**Calculated ionisation energy, electron affinity and band gap for films with (110) faces that contain arsenic**

Below, the ionisation energy, electron affinity and band gap of 11 films with (110) faces that contain arsenic are shown. These values were obtained from HSE06@PBE calculations in GPAW. For the structures, an earlier relaxation with PBEsol was used.

| crystal | crystal structure | film | ionisation energy (eV) | electron affinity (eV) | band gap (eV) |
|---|---|---|---|---|---|
| Al2SbAs(110) | – | 9 Å, As at the surface | 5.316 | 3.9 | 1.423 |
| Cd2As2O7(110) | C2/m | 16.4 Å | 8.506 | 5.0 | 3.518 |
| Al7Sb2As5(110) | – | 14 Å, Sb at the surface | 5.080 | 4.2 | 0.866 |
| B3AsP2(110) | – | 10 Å, As at the surface | 5.596 | 4.3 | 1.280 |
| In2SbAs(110) | – | 9 Å, As at the surface | 4.964 | 3.9 | 1.080 |
| LiAsSe2(110) | C2/m | 16.2 Å | 5.251 | 4.8 | 0.491 |
| In5As2P3(110) | – | 10 Å, As at the surface | 5.280 | 3.8 | 1.529 |
| BAs(110) | zinc blende | 10.1 Å | 5.494 | 4.3 | 1.147 |
| Ga2SbAs(110) | – | 8 Å, Sb at the surface | 4.722 | 3.6 | 1.086 |
| GaAs(110) | zinc blende | 12.1 Å | 5.262 | 3.8 | 1.497 |
| In5Sb3As2(110) | – | 12 Å, As at the surface | 4.887 | 4.0 | 0.873 |

At the top of the range in ionisation energy stands Cd2As2O7(110), with 8.506 eV. At the bottom stands Ga2SbAs(110), with 4.722 eV. In most cases, a larger band gap goes with a higher ionisation energy. Exceptions may occur. One exception is Ga2SbAs(110) compared with LiAsSe2(110): Ga2SbAs(110) has the larger band gap of the two (1.086 eV against 0.491 eV), yet its ionisation energy is lower (4.722 eV against 5.251 eV).